**Crystals of space group P-42_1m that contain oxygen: calculated bulk modulus, longitudinal speed of sound, volume per atom and density**

I ran SevenNet-0 calculations in SevenNet for 7 crystals of space group P-42_1m that contain oxygen and collected their bulk modulus, longitudinal speed of sound, volume per atom and density in the table below.

```json
[
  {"crystal": "Y2Si3P4O3", "bulk modulus (GPa)": 80.4, "longitudinal speed of sound (km/s)": 6.010, "volume per atom (Å³)": 18.420, "density (g/cm³)": 3.260},
  {"crystal": "Y2Si3As4O3", "bulk modulus (GPa)": 57.3, "longitudinal speed of sound (km/s)": 4.417, "volume per atom (Å³)": 20.622, "density (g/cm³)": 4.091},
  {"crystal": "TiSiO4", "bulk modulus (GPa)": 243.7, "longitudinal speed of sound (km/s)": 10.065, "volume per atom (Å³)": 9.317, "density (g/cm³)": 4.157},
  {"crystal": "VGeO4", "bulk modulus (GPa)": 210.4, "longitudinal speed of sound (km/s)": 7.825, "volume per atom (Å³)": 10.047, "density (g/cm³)": 5.167},
  {"crystal": "MgSb2O6", "bulk modulus (GPa)": 147.2, "longitudinal speed of sound (km/s)": 6.621, "volume per atom (Å³)": 11.993, "density (g/cm³)": 5.597},
  {"crystal": "MgTa2O6", "bulk modulus (GPa)": 165.1, "longitudinal speed of sound (km/s)": 6.018, "volume per atom (Å³)": 11.911, "density (g/cm³)": 7.470},
  {"crystal": "HfGeO4", "bulk modulus (GPa)": 197.5, "longitudinal speed of sound (km/s)": 6.531, "volume per atom (Å³)": 11.236, "density (g/cm³)": 7.761}
]
```

In general, a higher longitudinal speed of sound goes with a smaller volume per atom in this set, with some exceptions. Not every crystal fits. Compared with MgTa2O6, MgSb2O6 has a higher longitudinal speed of sound (6.621 km/s versus 6.018 km/s) but a larger volume per atom (11.993 Å³ versus 11.911 Å³). Y2Si3P4O3 and MgTa2O6 have nearly the same longitudinal speed of sound (6.010 km/s and 6.018 km/s) but clearly different volumes per atom (18.420 Å³ and 11.911 Å³).